The following table contains calculated outward shift of the neighbours and maximum shift of a host atom for 11 point defects in crystals that contain silicon. All calculations used PBE and were run in GPAW 26.7.0.

```
crystal,crystal structure,defect,mean outward shift of neighbours (Å),max. shift of a host atom (Å)
Si7Ge,Cm,"Ge vacancy, cell of 31 atoms",0.385,0.66
TiSiC2,P6_3mc,"Si-on-C antisite (next to 3 Si and 1 Ti), cell of 32 atoms",0.298,0.66
Si11Ge,P3m1,"Si vacancy (site 9 of 11), cell of 35 atoms",-0.236,0.53
Si4Ge3Sn,Cm,"Si vacancy (next to 1 Ge, 1 Si and 2 Sn), cell of 31 atoms",-0.305,0.48
SiGe,P3m1,"Si vacancy (next to 3 Ge and 1 Si), cell of 23 atoms",-0.135,0.30
Si3C,P-4m2,"C vacancy, cell of 31 atoms",-0.122,0.27
Si3Ge2,Cm,"Ge vacancy (next to 4 Si), cell of 29 atoms",-0.216,0.26
Si5GeN8,I-4,"Si vacancy (site 2 of 2), cell of 27 atoms",0.188,0.23
SiC,P6_3mc,"C-on-Si antisite (site 2 of 2), −0.75% biaxial strain in the (0001) plane, cell of 32 atoms",-0.185,0.21
Si5SnC6,P3m1,"C vacancy (site 6 of 6), cell of 35 atoms",-0.025,0.18
ZrVSi,P4/nmm,"Si vacancy, cell of 23 atoms",-0.010,0.02
```

No clear relation between the outward shift of the neighbours and the maximum shift of a host atom is apparent in this table.